Here are 8 films that contain indium. For each I give the ionisation energy and electron affinity as I calculated them at the PBEsol level with PySCF. The structures themselves come from an earlier relaxation with PBE.

| crystal | crystal structure | film | ionisation energy (eV) | electron affinity (eV) |
|---|---|---|---|---|
| Sc2InN3(001) | – | 14 Å, In at the surface | 4.1 | 4.03 |
| In6BiSb2AsP2(100) | – | 9 Å, Bi at the surface | 4.2 | 4.06 |
| InSb(110) | zinc blende | 9.4 Å | 4.5 | 3.86 |
| In3SbAsP(100) | – | 9 Å, As at the surface | 4.7 | 4.20 |
| In2AsP(100) | Pmn2_1 | 8.6 Å | 5.0 | 4.05 |
| InAlSb2(11-20) | R3m | 4.5 Å | 5.0 | 3.84 |
| AlIn4Sb3As2(11-20) | R3m | 4.5 Å | 5.0 | 3.80 |
| In2CdSe4(101) | I-42m | 15.9 Å | 5.8 | 5.01 |

Ionisation energy and electron affinity don't seem to be connected here in any obvious way. The 5 crystals that contain antimony have a mean electron affinity of 3.95 eV. For the others it is 4.36 eV.